Crystals of space group Pm-3m that contain carbon: volume per atom and density

For 10 crystals of space group Pm-3m that contain carbon I calculated volume per atom and density with rSCAN. The runs were done in VASP, and the results are in the table. Note on the mass column: it is determined by the formula and involves no calculation.

| crystal | volume per atom (Å³) | density (g/cm³) | mean atomic mass (u) |
|---|---|---|---|
| Ca3CS | 23.38 | 2.33 | 32.86 |
| Ca3SeC | 24.01 | 2.92 | 42.24 |
| Sc3AlC | 18.26 | 3.16 | 34.77 |
| Ca3TeC | 25.19 | 3.43 | 51.97 |
| Ti3AlC | 14.45 | 4.20 | 36.52 |
| Ti3InC | 15.13 | 5.94 | 54.09 |
| Ti3TlC | 15.24 | 7.85 | 72.00 |
| Ti3AuC | 14.42 | 8.12 | 70.52 |
| Hf3AlC | 17.46 | 10.92 | 114.89 |
| TiTa3C4 | 10.87 | 12.19 | 79.85 |

Crystals with a higher density tend to have a smaller volume per atom, though not without exceptions. The tendency breaks for Hf3AlC and Ti3AlC. Although the density of Hf3AlC (10.92 g/cm³) is higher than that of Ti3AlC (4.20 g/cm³), the volume per atom of Hf3AlC (17.46 Å³) is larger than that of Ti3AlC (14.45 Å³). Although the atoms of Hf3AlC take up more room than those of Ti3AlC, they are heavier on average (114.89 u against 36.52 u). Since density is mean atomic mass divided by volume per atom, the heavier atoms give Hf3AlC the higher density. Ca3TeC and Ca3CS are another exception: Ca3TeC has the higher density (3.43 g/cm³ against 2.33 g/cm³), yet its volume per atom is larger (25.19 Å³ against 23.38 Å³). Why is Ca3TeC denser than Ca3CS with a larger volume per atom? The average atomic mass is 51.97 u for Ca3TeC and 32.86 u for Ca3CS, and density is that mass over the volume per atom. The mass term wins. Mean volume per atom: 24.19 Å³ for the 3 crystals that contain calcium, 15.12 Å³ for the remaining ones.